## Crystals of space group R3m that contain selenium: calculated band gaps

The band gaps shown here for 8 crystals of space group R3m that contain selenium were not measured but calculated, with PBE as implemented in VASP. The mean atomic mass given in the table was not a result of the calculations but followed directly from the chemical formula.

| crystal | band gap (eV) | mean atomic mass (u) |
|---|---|---|
| Be4TeSe3 | 1.71 | 50 |
| MgTeSe3 | 0.09 | 78 |
| ZnCd3Se3S | 0.70 | 84 |
| La2BeSe4 | 0.00 | 86 |
| SbSe5 | 0.00 | 86 |
| SbSeBr3 | 0.13 | 88 |
| SbSe3 | 0.00 | 90 |
| In2WSe3 | 0.00 | 108 |

Crystals with a higher mean atomic mass generally had a smaller band gap. A comparison of SbSeBr3 and La2BeSe4 gave a contrary result: SbSeBr3 had a higher mean atomic mass (88 u, against 86 u for La2BeSe4), but its band gap was larger (0.13 eV, against 0.00 eV).